Minimum direct gap and electron affinity calculated for films that contain oxygen

We calculated the minimum direct gap and electron affinity of 6 films that contain oxygen with HSE06+D3(BJ)-ATM, using the unnamed plane-wave code, and collect the results in the table below. Prior to these calculations, the crystal structures were relaxed with PBE.

```
crystal          crystal structure    film  minimum direct gap (eV)  electron affinity (eV)
SnSiO4(100)                P-42_1m   9.1 Å                    3.614                     5.0
TiO2(001)                 I4_1/amd  19.4 Å                    3.120                     4.4
InGaZnO4(11-20)                R3m   8.4 Å                    3.004                     4.2
Mg3ZnO4(11-20)                R-3m   4.5 Å                    2.020                     3.1
LaAgSO(100)                 P4/nmm  16.4 Å                    2.040                     2.5
LiLaTiO4(100)               P4/nmm   3.8 Å                    4.961                     1.8
```

With a minimum direct gap of 4.961 eV, LiLaTiO4(100) stands at the upper end of the range, while Mg3ZnO4(11-20), at 2.020 eV, marks the lower end. Across the crystals listed, the electron affinity gives no reliable indication of the minimum direct gap.